A table of crystals of space group Fm-3m: formation energy, band gap and volume per atom

The table below lists the formation energy, band gap and volume per atom of 14 crystals of space group Fm-3m, all calculated with rSCAN in VASP.

| crystal | formation energy (eV/atom) | band gap (eV) | volume per atom (Å³) |
|---|---|---|---|
| Cs2SnBr6 | -1.54 | 1.80 | 36.6 |
| BaSrZr2O6 | -3.63 | 3.78 | 14.5 |
| Ba2NaIO6 | -2.10 | 3.27 | 14.4 |
| Rb2NbBiO6 | -1.92 | 0.45 | 14.2 |
| BaSrHf2O6 | -3.74 | 4.26 | 14.1 |
| V3Mo | -0.07 | 0.00 | 13.8 |
| Mg2ZrSnO6 | -2.26 | 1.60 | 13.1 |
| NaLaSn2O6 | -2.30 | 2.51 | 13.1 |
| Ba2NaClO6 | -1.45 | 1.43 | 12.9 |
| BaSrTi2O6 | -3.46 | 2.17 | 12.3 |
| Li2NbVO6 | -2.40 | 0.83 | 11.2 |
| YB12 | -0.27 | 0.00 | 8.0 |
| ZrB12 | -0.24 | 0.00 | 7.7 |
| HfB12 | -0.21 | 0.00 | 7.7 |

Where only one element changes, going down a group of the periodic table, the band gap climbs each time (BaSrTi2O6 2.17 eV, BaSrZr2O6 3.78 eV, BaSrHf2O6 4.26 eV). On the whole, crystals with a higher formation energy have a smaller band gap, though the rule is not strict. The trend is not without exceptions. The formation energy of Cs2SnBr6 is higher than that of Li2NbVO6, -1.54 eV/atom compared with -2.40 eV/atom, but the band gap of Cs2SnBr6 is larger: 1.80 eV against 0.83 eV. A mean band gap of 3.40 eV for the 3 crystals that contain strontium compares with 1.08 eV for all the others.

Not all of these crystals have necessarily been made, and calculations like these cannot show whether they can be. Some exist only in theory.